# Overview of density of states near the Fermi level and work function for films with (110) faces

You'll find 11 films with (110) faces listed below together with their density of states near the Fermi level and work function, each calculated with PBEsol using CP2K 2026.2. The crystal structures themselves come from an earlier relaxation with r2SCAN.

| crystal | crystal structure | film | DOS within 0.2 eV of the Fermi level (states/eV per atom) | work function (eV) |
|---|---|---|---|---|
| HfTiN2(110) | P4/mmm | 8.8 Å | 0.460 | 2.38 |
| Ta2CN(110) | Cmc2_1 | 4.1 Å | 0.701 | 3.15 |
| ZrTi2CN2(110) | I4/mmm | 6.6 Å | 0.286 | 3.22 |
| Nb2VCN2(110) | I4/mmm | 6.5 Å | 0.646 | 3.43 |
| LiPd2Ge(110) | Heusler | 10.6 Å | 0.445 | 4.25 |
| HfRu(110) | CsCl type | 4.5 Å | 0.668 | 4.30 |
| TiNb2Mo3(110) | P4/mmm | 9.0 Å | 1.046 | 4.70 |
| Al3NiCuPt(110) | P4mm | 6.3 Å | 0.381 | 4.75 |
| VRu(110) | CsCl type | 16.8 Å | 1.394 | 4.90 |
| Al2NiRh(110) | P4/mmm | 6.2 Å | 0.482 | 4.93 |
| NiPdSi2(110) | Pmm2 | 4.6 Å | 0.277 | 5.01 |

The density of states near the Fermi level ranges from 0.277 states/eV per atom for NiPdSi2(110) up to 1.394 states/eV per atom for VRu(110). The work function and the density of states near the Fermi level seem to vary quite independently of each other in these crystals.